For 9 sheets that contain zirconium we calculated the mean nearest-neighbour distance and band gap with r2SCAN+rVV10, using VASP 6.6.1. The results are collected in the table below.

| crystal | form | mean nearest-neighbour distance (Å) | band gap (eV) |
|---|---|---|---|
| ZrI2 | 2 layers | 2.94 | 0.41 |
| ZrHfSn2Te8 | single layer | 2.90 | 0.00 |
| ZrSiTe | 2 layers | 2.78 | 0.00 |
| Zr2HfSnSe8 | 2 layers | 2.67 | 0.43 |
| ZrMoTe2Se2 | 2 layers | 2.66 | 0.00 |
| ZrCl | single layer | 2.64 | 0.00 |
| ZrSeS | turned 180°, S over Zr | 2.61 | 0.95 |
| ZrIN | 2 layers | 2.46 | 0.99 |
| ZrNCl | 2 layers | 2.34 | 2.12 |

The mean nearest-neighbour distance spans a range from 2.34 Å for ZrNCl up to 2.94 Å for ZrI2. The table shows an inverse tendency between band gap and mean nearest-neighbour distance. A larger band gap mostly comes with a smaller mean nearest-neighbour distance. A counterexample: ZrI2 (band gap 0.41 eV, mean nearest-neighbour distance 2.94 Å) and ZrMoTe2Se2 (band gap 0.00 eV, mean nearest-neighbour distance 2.66 Å). The band gap of ZrI2 is larger, yet its mean nearest-neighbour distance is larger.